Crystals that contain strontium: minimum direct gaps

For 12 crystals that contain strontium, the minimum direct gaps were calculated at the PBEsol level using ABINIT 10.8.3. The results are collected in the following table. The mean atomic mass is not a result of the calculations. It follows directly from the chemical formula.

```
crystal,minimum direct gap (eV),mean atomic mass (u)
BaSrZrSnO6 (F-43m),4.29,53
SrZrO3 (Cmcm),3.57,45
Sr2CuBrO2 (R-3m),2.48,58
SrTiO3 (R-3c),2.00,37
SrTi2PbO6 (Fm-3m),1.96,49
SrTiO3 (P4/mbm),1.93,37
SrCaTi2O6 (Fm-3m),1.89,32
BaSr2Sn3O9 (P4/mmm),1.81,54
SrBi2O6 (P-31m),1.51,67
SrTi2SnO6 (P4/mmm),1.06,40
Sr3ReH7 (P6_3/mmc),0.90,41
SrCd2P2 (P-3m1),0.76,75
```

Plotting the mean atomic mass against the minimum direct gap for these entries gives no recognizable trend. The minimum direct gap ranges from 0.76 eV for SrCd2P2 to 4.29 eV for BaSrZrSnO6.